### Formation energy, mean nearest-neighbour distance and density of crystals of space group Pnma

Values: formation energy, mean nearest-neighbour distance and density of 8 crystals of space group Pnma, obtained from MACE-MPA-0 calculations run in MACE. No calculation is needed for the mean atomic mass: the formula gives it.

| crystal | formation energy (eV/atom) | mean nearest-neighbour distance (Å) | density (g/cm³) | mean atomic mass (u) |
|---|---|---|---|---|
| SnTeO5 | -1.10 | 1.87 | 4.065 | 46.6 |
| CdTiO3 | -2.38 | 2.04 | 6.092 | 41.7 |
| HfVC | -0.47 | 2.10 | 9.706 | 80.5 |
| PtSi | -0.69 | 2.43 | 12.208 | 111.6 |
| HfPdSi | -0.96 | 2.57 | 10.627 | 104.3 |
| ZrP2 | -0.94 | 2.58 | 5.225 | 51.1 |
| BaH2 | -0.56 | 2.66 | 4.207 | 46.4 |
| TlAgTe | -0.24 | 3.04 | 8.276 | 146.6 |

In most pairs of crystals, the one with the higher formation energy also has the larger mean nearest-neighbour distance. Compare HfVC and ZrP2: the formation energy is -0.47 eV/atom against -0.94 eV/atom, so higher for HfVC, but the mean nearest-neighbour distance of HfVC, 2.10 Å, is smaller than the 2.58 Å of ZrP2. The formation energy ranges from -2.38 eV/atom for CdTiO3 to -0.24 eV/atom for TlAgTe.